## Computed minimum direct gaps for crystals of space group Amm2

We calculated the minimum direct gaps of 6 crystals of space group Amm2 with WC, using GPAW, and collected the results in this table. The structures used here come from an earlier relaxation with r2SCAN. No calculation is needed for the mean atomic mass, since the formula fixes it.

```
crystal     minimum direct gap (eV)  mean atomic mass (u)
Y2AlIn3N6                      0.61                 52.77
AlGa2In3N6                     1.04                 49.58
Sc2AlIn3N6                     1.45                 45.45
KScSn2O6                       2.13                 41.75
SrTi2PbO6                      2.58                 48.65
KScTi2O6                       2.97                 27.58
```

Crystals with a higher mean atomic mass tend to have a smaller minimum direct gap. SrTi2PbO6 doesn't follow this tendency: its mean atomic mass is higher than that of Sc2AlIn3N6 (48.65 u against 45.45 u), yet its minimum direct gap is larger (2.58 eV against 1.45 eV). For the 3 crystals that contain indium, the mean minimum direct gap comes to 1.03 eV. The remaining crystals average 2.56 eV.